Below are the band gaps for 6 crystals of space group C222, calculated with LDA as implemented in GPAW 26.7.0. The crystal structures were relaxed beforehand with PBEsol. The mean atomic mass column comes straight from the chemical formula rather than from the calculations.

```
crystal	mean atomic mass (u)	band gap (eV)
Si2GeO6	24.98	4.5
Ge2SnO6	40.00	2.4
Zr2HfTiO8	44.73	3.0
TiAl8Pt3	70.75	0.0
NiAuSn8	120.53	0.0
AuPdBi4Sb4	162.63	0.0
```

The 3 crystals that contain oxygen have a mean band gap of 3.3 eV, against 0.0 eV for the rest. There is a general tendency for the band gap to be smaller where the mean atomic mass is higher, with some exceptions. One pair that goes against the trend is Zr2HfTiO8 and Ge2SnO6. The mean atomic mass is 44.73 u for Zr2HfTiO8 and 40.00 u for Ge2SnO6, while the band gap is 3.0 eV and 2.4 eV, so the band gap of Zr2HfTiO8 is larger despite its higher mean atomic mass.

As is usual for LDA, the calculated band gaps are likely smaller than the measured ones.